Computed heat capacity at 300 K, lattice parameter a and Young's modulus across crystals with the rock-salt structure that contain sulfur

The table below lists the heat capacity at 300 K, lattice parameter a and Young's modulus of 6 crystals with the rock-salt structure that contain sulfur. All values were calculated with PET-OMAD-S in UPET 0.3.1.

| crystal | isobaric heat capacity at 300 K (J/(K·mol of atoms)) | a (Å) | Young's modulus (GPa) |
|---|---|---|---|
| BaS | 24 | 6.35 | 61 |
| SrS | 24 | 5.97 | 80 |
| PbS | 25 | 5.91 | 65 |
| CaS | 23 | 5.63 | 99 |
| YS | 23 | 5.46 | 107 |
| MgS | 23 | 5.18 | 130 |

The Young's modulus spans from 61 GPa for BaS to 130 GPa for MgS. Crystals with a larger lattice parameter a tend to have a lower Young's modulus. SrS and PbS go against this tendency: SrS has the larger lattice parameter a (5.97 Å against 5.91 Å), yet its Young's modulus is higher, 80 GPa against 65 GPa. Moving one element down its group gives the series MgS 130 GPa, CaS 99 GPa, SrS 80 GPa, BaS 61 GPa, and the Young's modulus falls throughout.